Defect formation energy and maximum shift of a host atom across phosphorus interstitials

Below you'll find 9 phosphorus interstitials with their defect formation energy and maximum shift of a host atom. These are calculated values. The method was SevenNet-l3i5, run in SevenNet 0.13.0.

| crystal | crystal structure | defect | defect formation energy (eV) | max. shift of a host atom (Å) |
|---|---|---|---|---|
| TaNb5AsP5 | Cm | P interstitial, cell of 37 atoms | 2.44 | 1.90 |
| Al2PN | P3m1 | P interstitial, −2% biaxial strain in the (0001) plane, cell of 37 atoms | 0.96 | 1.75 |
| Ga4Sb3P | Amm2 | P interstitial, cell of 33 atoms | 1.18 | 1.29 |
| KMgP | P4/nmm | P interstitial, cell of 25 atoms | 1.19 | 1.07 |
| Ga2In6As7P | Pm | P interstitial, cell of 33 atoms | 2.10 | 1.02 |
| B2AsP | P-4m2 | P interstitial, cell of 33 atoms | 3.54 | 0.99 |
| GaP | I-4m2 | P interstitial, +1.2% biaxial strain in the (001) plane, cell of 33 atoms | 2.47 | 0.83 |
| AlGa2PN2 | Cm | P interstitial, cell of 25 atoms | 2.15 | 0.70 |
| MoP | WC type | P interstitial, cell of 37 atoms | 3.60 | 0.44 |

Crystals with a larger maximum shift of a host atom mostly have a lower defect formation energy. It is a tendency, not a strict rule. The P interstitial in TaNb5AsP5 and the P interstitial in KMgP go against this. The P interstitial in TaNb5AsP5 has the larger maximum shift of a host atom, 1.90 Å against 1.07 Å. Yet its defect formation energy is higher, 2.44 eV against 1.19 eV. The largest maximum shift of a host atom belongs to the P interstitial in TaNb5AsP5, with 1.90 Å. The smallest belongs to the P interstitial in MoP, with 0.44 Å. These are neutral defects. The energies are given for atoms exchanged with the pure elements.